Calculations with PBEsol in VASP 6.6.1 gave the density, formation energy and volume per atom of 8 crystals of space group C222, which are listed in the table. The column of mean atomic mass was derived from the chemical formula alone and was not calculated.

```
crystal,density (g/cm³),formation energy (eV/atom),volume per atom (Å³),mean atomic mass (u)
ZrHf3Si4Ge4,8.6,-0.59,16.56,86
Ti2WMoSi8,6.1,-0.57,13.52,50
ZnCdHgSe3,6.4,-0.46,26.41,103
La2Mg5Cd3,4.8,-0.09,25.42,74
W2MoSi6,8.8,-0.45,13.30,70
Al8NiAgIr2,6.9,-0.43,15.48,64
NiSn8Sb,7.4,-0.05,25.37,113
Li2TaNb3In2N8,8.0,-0.71,10.61,51
```

The volume per atom ranged from 10.61 Å³ for Li2TaNb3In2N8 to 26.41 Å³ for ZnCdHgSe3. Where the volume per atom was larger, the mean atomic mass was mostly higher too. An example that did not follow was Ti2WMoSi8 against W2MoSi6. The volume per atom was 13.52 Å³ for Ti2WMoSi8 and 13.30 Å³ for W2MoSi6, yet the mean atomic mass of Ti2WMoSi8 (50 u) was lower than that of W2MoSi6 (70 u).